Results for crystals that contain selenium: band gap, formation energy, minimum optical phonon frequency and maximum zone-centre phonon frequency without LO shift

The band gap, formation energy, minimum optical phonon frequency and maximum zone-centre phonon frequency without LO shift of 6 crystals that contain selenium were computed with GPAW 26.7.0, using PBE, and are shown in the following table.

| crystal | structure | band gap (eV) | formation energy (eV/atom) | min. optical phonon at Γ (cm⁻¹) | max. phonon at Γ, no LO shift (cm⁻¹) |
|---|---|---|---|---|---|
| MgHgTeSe | Pmm2 | 0.5 | −0.62 | 28.9 | 257.0 |
| MgCd2Se2S | Imm2 | 1.2 | −0.87 | 44.7 | 313.8 |
| HgCdSe2 | P3m1 | 0.0 | −0.43 | 27.1 | 169.6 |
| Cd3SeS2 | P3m1 | 0.6 | −0.64 | 34.3 | 277.9 |
| Pb2SeS | Pmmn | 0.4 | −0.55 | −40.4 | 177.9 |
| Cd4TeSeS2 | P3m1 | 0.0 | −0.57 | 25.8 | 271.5 |

If one sorts the crystals by band gap, the formation energy mostly moves the other way: a larger band gap tends to come with a lower formation energy. The tendency does not hold for Pb2SeS and Cd4TeSeS2. With 0.4 eV against 0.0 eV, Pb2SeS has the larger band gap, but with −0.55 eV/atom against −0.57 eV/atom, its formation energy is higher. Negative entries in the table of phonon frequencies are imaginary frequencies written with a minus sign. Where such an entry appears, the structure is not stable in the form given.